### Films with (001) faces that contain oxygen: minimum direct gap and ionisation energy

This table presents the minimum direct gap and ionisation energy of 7 films with (001) faces that contain oxygen. The values were computed with RPBE using SIESTA 5.4.2. The crystal structures used in these calculations had previously been relaxed with PBE.

| crystal | crystal structure | film | minimum direct gap (eV) | ionisation energy (eV) |
|---|---|---|---|---|
| SrZrO3(001) | Pnma | 11.7 Å | 3.73 | 5.31 |
| MgTi2O5(001) | Cmcm | 15.2 Å | 2.55 | 5.70 |
| ScAlO3(001) | C2/m | 19.2 Å | 4.01 | 5.79 |
| Ag2CO3(001) | P2_1/m | 10.0 Å | 1.25 | 5.83 |
| ScTaO4(001) | P2/c | 5.1 Å | 2.98 | 6.54 |
| MoPbO4(001) | I4_1/a | 12.3 Å | 2.83 | 6.98 |
| HfSiO4(001) | I4_1/a | 10.5 Å | 4.66 | 7.19 |

Knowing the minimum direct gap of a crystal in the table gives little indication of its ionisation energy. Of all the entries, HfSiO4(001) shows the largest minimum direct gap (4.66 eV) and Ag2CO3(001) the smallest (1.25 eV).